**Young's modulus, longitudinal speed of sound and minimum optical phonon frequency of crystals of four elements: calculated values**

Calculations with SevenNet-l3i5+D3(BJ) in SevenNet gave the Young's modulus, longitudinal speed of sound and minimum optical phonon frequency of 10 crystals of four elements, which the table reports.

| crystal | Young's modulus (GPa) | longitudinal speed of sound (km/s) | min. optical phonon at Γ (cm⁻¹) |
|---|---|---|---|
| TaBi2SbO8 (P2/c) | 94.79 | 4.64 | 45.8 |
| Sc3Zn2AlO8 (R-3m) | 188.18 | 7.61 | 114.5 |
| MgCd2HgS4 (Cm) | 37.48 | 3.89 | 27.4 |
| AlGaIn2O6 (P-6m2) | 202.76 | 6.76 | 86.5 |
| AlInCu2O4 (P-3m1) | 131.72 | 6.09 | 51.5 |
| YScTa2O8 (P2) | 139.15 | 5.37 | 95.9 |
| Sc3AlInN5 (Cm) | 297.42 | 8.35 | 131.1 |
| MgZnCdO3 (P2_1/m) | 152.37 | 5.94 | 94.0 |
| Sc2AlGaSe6 (Cm) | 52.48 | 4.02 | 43.1 |
| Al2GaB3N6 (Cm) | 213.00 | 8.50 | 102.7 |

Across the table, the minimum optical phonon frequency mostly increases with the Young's modulus. The tendency does not hold for AlGaIn2O6 compared with YScTa2O8. Although the Young's modulus of AlGaIn2O6 is higher, at 202.76 GPa against 139.15 GPa, its minimum optical phonon frequency of 86.5 cm⁻¹ is lower than the 95.9 cm⁻¹ of YScTa2O8. The minimum optical phonon frequency ranges from 27.4 cm⁻¹ for MgCd2HgS4 to 131.1 cm⁻¹ for Sc3AlInN5.